Band gap and lattice parameter a for a set of crystals of space group Pm

For this part of the work we calculated the band gap and lattice parameter a of 11 crystals of space group Pm, using PBEsol+D3 as implemented in SIESTA 5.4.2, and the results are collected in the table below. No calculation stands behind the mean atomic mass, which we obtained from the formula of each crystal.

\begin{tabular}{lrrr}
\hline
crystal & mean atomic mass (u) & band gap (eV) & a (Å) \\
\hline
Si3Ge3N8 & 29.59 & 3.2 & 7.83 \\
Mg3Zn5O8 & 32.99 & 1.7 & 7.60 \\
Mg2ZnCdO4 & 36.30 & 1.4 & 5.28 \\
SnH5CIBr2N2 & 37.54 & 1.1 & 5.80 \\
SnH5CI2BrN2 & 41.46 & 0.7 & 5.75 \\
SiGe3Sn2N8 & 42.53 & 1.2 & 8.15 \\
AlGaIn2As4 & 78.25 & 0.2 & 6.80 \\
In4As2PN & 81.76 & 0.0 & 6.67 \\
Sb4Te5S & 115.71 & 0.0 & 7.32 \\
Bi2Sb2Te3Se3 & 128.12 & 0.2 & 7.32 \\
Cd2HgTe3 & 134.70 & 0.3 & 7.89 \\
\hline
\end{tabular}

Among these crystals, SiGe3Sn2N8 has the largest lattice parameter a, at 8.15 Å, while Mg2ZnCdO4 has the smallest, at 5.28 Å. The mean atomic mass and the lattice parameter a do not appear to be connected in any clear way for these crystals.

It is worth recalling that PBEsol+D3 tends to give band gaps below the measured values.